This table gives calculated lattice parameter a and formation energy for 8 crystals with the rock-salt structure. The calculations used PBE+D3(BJ) and were run in VASP. No calculation was needed for the mean atomic mass. It is fixed by each formula.

| crystal | a (Å) | mean atomic mass (u) | formation energy (eV/atom) |
|---|---|---|---|
| BeO | 3.615 | 12.5 | −2.35 |
| MgO | 4.201 | 20.2 | −2.87 |
| CuO | 4.205 | 39.8 | −0.44 |
| GaN | 4.239 | 41.9 | −0.14 |
| ZnS | 5.035 | 48.7 | −0.62 |
| GaSe | 5.454 | 74.3 | −0.41 |
| ZnTe | 5.675 | 96.5 | −0.17 |
| MgTe | 5.874 | 76.0 | −0.84 |

- The range of lattice parameter a runs from 3.615 Å for BeO up to 5.874 Å for MgTe.
- The mean atomic mass mostly goes up with the lattice parameter a.
- MgTe and ZnTe are an exception. MgTe has a larger lattice parameter a than ZnTe (5.874 Å and 5.675 Å), but a lower mean atomic mass (76.0 u and 96.5 u).
- Crystals that contain oxygen (3 of them) average 4.007 Å in lattice parameter a, against 5.255 Å for the remainder.